Calculated values of density and volume per atom across crystals of two elements

Below we give the density and volume per atom for 14 crystals of two elements, as calculated with PBE+D4 in the unnamed plane-wave code. We obtain the mean atomic mass from the chemical formula, not from the calculations.

| crystal | structure | density (g/cm³) | volume per atom (Å³) | mean atomic mass (u) |
|---|---|---|---|---|
| BeI2 | Ibam | 4.4 | 33.23 | 88 |
| BaS | rock salt | 4.4 | 32.29 | 85 |
| PbS2 | R3m | 6.6 | 22.91 | 90 |
| PtSe2 | CdI2 type | 9.9 | 19.81 | 118 |
| PbF2 | fluorite | 7.6 | 17.93 | 82 |
| SnO | P4/nmm | 6.4 | 17.44 | 67 |
| MnPt | P4/mmm | 14.1 | 14.73 | 125 |
| NbRu3 | Cu3Au type | 11.3 | 14.50 | 99 |
| CaF2 | fluorite | 3.1 | 13.73 | 26 |
| BAs | zinc blende | 5.3 | 13.46 | 43 |
| WSi2 | P6_222 | 10.0 | 13.25 | 80 |
| CoGe | C2/m | 8.4 | 12.95 | 66 |
| ZrB2 | P6/mmm | 6.2 | 10.04 | 38 |
| MgB2 | P6/mmm | 2.7 | 9.34 | 15 |

The mean atomic mass and the volume per atom follow a common trend: where the mean atomic mass is higher, the volume per atom is usually larger too. Compared with BaS, MnPt has a higher mean atomic mass (125 u against 85 u), yet a smaller volume per atom (14.73 Å³ against 32.29 Å³), contrary to the trend.